I calculated the maximum gap near the Fermi level and maximum shift of a host atom for 12 silicon vacancies with PBE, using VASP 6.6.1, and list the results below.

```
crystal     crystal structure                                                                                 defect  max. gap near the Fermi level (eV)  max. shift of a host atom (Å)
SiC                       R3m                                             Si vacancy (site 1 of 5), cell of 39 atoms                                0.71                            0.3
HfTi2Si3C6               P31m                                                           Si vacancy, cell of 35 atoms                                0.85                            0.4
ZrSiO4                  F-43m                                                           Si vacancy, cell of 23 atoms                                2.96                            1.0
YTaSi2O8                I-4m2                                             Si vacancy (site 1 of 2), cell of 35 atoms                                1.98                            0.5
TiSiC2                   P3m1                                                           Si vacancy, cell of 35 atoms                                0.75                            0.4
Si3Ge                     R3m  Si vacancy (next to 4 Si), +1.5% biaxial strain in the (0001) plane, cell of 27 atoms                                0.45                            2.2
Si2GeN4                    Pm                                             Si vacancy (site 4 of 4), cell of 27 atoms                                2.32                            0.8
Si2CN4                   Aea2                                                           Si vacancy, cell of 27 atoms                                3.72                            1.1
Si3Ge3N8                 Imm2                                             Si vacancy (4-fold site), cell of 27 atoms                                1.66                            0.5
Si5GeN8                    Pm                                             Si vacancy (site 3 of 5), cell of 27 atoms                                3.08                            0.2
Si                      I-43m                                             Si vacancy (site 3 of 4), cell of 45 atoms                                0.25                            0.2
SiO2                     Pbcn                                                           Si vacancy, cell of 23 atoms                                5.12                            0.2
```

Sorting by maximum gap near the Fermi level does not bring the maximum shift of a host atom into any clear order.